### Computed density, formation energy and volume per atom for crystals of space group C222

The values in the table below are the density, formation energy and volume per atom of 8 crystals of space group C222, calculated with PBEsol using VASP 6.6.1.

| crystal | density (g/cm³) | formation energy (eV/atom) | volume per atom (Å³) |
|---|---|---|---|
| ScNb2AlO8 | 4.37 | -3.01 | 12.225 |
| Ti3Al4Co3Cu2 | 5.84 | -0.17 | 13.165 |
| Y2TaNbO8 | 5.51 | -3.23 | 14.559 |
| TiAl8Ni3 | 4.09 | -0.28 | 14.888 |
| Ta3Al4Ni2 | 9.35 | -0.03 | 15.164 |
| Ta2NbAl6 | 6.89 | -0.07 | 16.522 |
| Mg3Ag5 | 7.34 | -0.20 | 17.306 |
| Ba2Si3Ge | 4.68 | -0.42 | 25.496 |

The highest density belongs to Ta3Al4Ni2 and the lowest density belongs to TiAl8Ni3, with values of 9.35 g/cm³ and 4.09 g/cm³. The formation energy follows the density fairly well, in the sense that crystals whose density is higher mostly have a higher formation energy too. Not every pair fits, though. Y2TaNbO8 has a density of 5.51 g/cm³ and TiAl8Ni3 one of 4.09 g/cm³, so Y2TaNbO8 is the one with the higher density, and still its formation energy of -3.23 eV/atom is lower than the -0.28 eV/atom of TiAl8Ni3. The mean density is 7.25 g/cm³ for the 3 crystals that contain tantalum and 5.26 g/cm³ for all the others.